Calculations with r2SCAN in VASP 6.6.1 provide the gap between filled and empty levels and defect formation energy of the 9 point defects in crystals that contain gallium gathered in the table below.

| crystal | crystal structure | defect | gap between filled and empty levels (eV) | defect formation energy (eV) |
|---|---|---|---|---|
| GaIn3P4 | P-43m | H interstitial, cell of 33 atoms | 0.00 | 1.798 |
| Al5Ga2InAs2P6 | P1 | P vacancy (site 3 of 6), cell of 31 atoms | 0.00 | 4.397 |
| Ga2In3As3P2 | R3m | P-on-Ga antisite (next to 4 As), cell of 30 atoms | 0.00 | 2.656 |
| GaCuHg2Se4 | I-42m | Cu vacancy, cell of 31 atoms | 0.00 | 0.706 |
| Ga4AsP3 | Amm2 | P interstitial, cell of 33 atoms | 0.00 | 3.869 |
| GaInAs2 | R3m | In-on-Ga antisite, cell of 28 atoms | 0.19 | 0.009 |
| GaBAs2 | R3m | As-on-Ga antisite, cell of 28 atoms | 0.37 | 2.376 |
| GaInAsP | Pmm2 | As-on-P antisite, cell of 32 atoms | 0.70 | 0.018 |
| Al2Ga2GeO8 | C2/m | O vacancy (next to 2 Al and 1 Ge), cell of 38 atoms | 2.78 | 5.703 |

Of the crystals listed, the O vacancy in Al2Ga2GeO8 has the highest defect formation energy, 5.703 eV, and the In-on-Ga antisite in GaInAs2 the lowest, at 0.009 eV. No clear connection between the defect formation energy and the gap between filled and empty levels can be made out in this table. The defects considered here are neutral, and their energies refer to atoms exchanged with the pure elements.